**Calculated work function and density of states near the Fermi level of films that contain selenium**

Every value in the table below is a calculated one: GPAW was used with r2SCAN to obtain the work function and density of states near the Fermi level of 9 films that contain selenium. The structures themselves come from an earlier relaxation with PBEsol, not from the method used for the properties.

```
crystal,crystal structure,film,work function (eV),DOS within 0.2 eV of the Fermi level (states/eV per atom)
YSe(001),rock salt,11.4 Å,2.74,0.453
ScPb2Se3(001),–,"8 Å, Pb at the surface",3.12,0.518
Ta2Se(100),P4/nmm,8.4 Å,4.07,0.920
Ta4GaSe8(001),F-43m,5.2 Å,4.76,0.618
CuSe2(001),Pa-3,12.1 Å,5.12,0.562
Te5Se2(0001),–,"14 Å, Se at the surface",5.12,0.334
PtTeSe(11-20),P3m1,5.9 Å,5.15,0.299
TlCu2Se2(101),I4/mmm,7.3 Å,5.37,0.367
Cu3Se2(100),P-42_1m,9.4 Å,5.66,0.677
```

The density of states near the Fermi level and the work function seem to vary independently in this set of crystals, with no clear pattern linking them.